This table contains 10 films that contain germanium together with their electron affinity and minimum direct gap. None of the values were taken from elsewhere, since I calculated all of them with PBE in CP2K. All structures were taken from an earlier relaxation with r2SCAN.

```
crystal            crystal structure              film  electron affinity (eV)  minimum direct gap (eV)
Si2GeSn(11-20)                  P3m1   6.2 Å, H-capped                     2.8                     2.46
Si5Ge(100)                      Imm2   7.8 Å, H-capped                     3.4                     1.34
Si3Ge2Sn(11-20)                 P3m1   8.1 Å, H-capped                     3.4                     1.22
SiGe(10-10)                   P6_3mc  10.2 Å, H-capped                     3.6                     0.81
Si3Ge(110)                      Cmcm  19.0 Å, H-capped                     3.7                     1.01
Ge2SnTe2Se(11-20)               P3m1             6.3 Å                     4.3                     0.86
SiGeO4(110)                   I4_1md             8.6 Å                     5.7                     3.01
ZrGeO4(010)                     Cmmm             6.7 Å                     5.8                     1.76
GeO2(001)                   P4_12_12            10.8 Å                     5.8                     2.23
TiGeO4(010)                     Cmmm             9.8 Å                     6.6                     0.76
```

At the top of the range for minimum direct gap is SiGeO4(110) with 3.01 eV, and at the bottom is TiGeO4(010) with 0.76 eV. I could not find any clear relation between the electron affinity and the minimum direct gap in this table. Although the electron affinity of SiGeO4(110) (5.7 eV) hardly differs from that of ZrGeO4(010) (5.8 eV), the minimum direct gap is 3.01 eV in one case and 1.76 eV in the other.